We tabulate the Poisson's ratio and lattice parameter a for 9 crystals of space group Pm-3m that contain sulfur. Every entry was calculated. The method is MACE-MPA-0, and the program is MACE.

```
crystal  Poisson's ratio  a (Å)
Sr4Te3S           0.2476  6.580
Pb4Te3S           0.2796  6.462
Ba3GeS4           0.2716  6.278
Li8Se3S           0.1785  5.971
Li8SeS3           0.1721  5.810
LaNd3S4           0.2953  5.786
Cd4Se3S           0.3024  5.688
Cd3PbS4           0.2973  5.632
Cd4S3O            0.3315  5.336
```

The highest Poisson's ratio belongs to Cd4S3O, with 0.3315. The lowest belongs to Li8SeS3, with 0.1721. The lattice parameter a mostly falls as the Poisson's ratio grows. A few crystals may break this pattern. Pb4Te3S and Li8SeS3 go against this tendency. Pb4Te3S has the higher Poisson's ratio, 0.2796 against 0.1721. Yet its lattice parameter a is larger, 6.462 Å against 5.810 Å.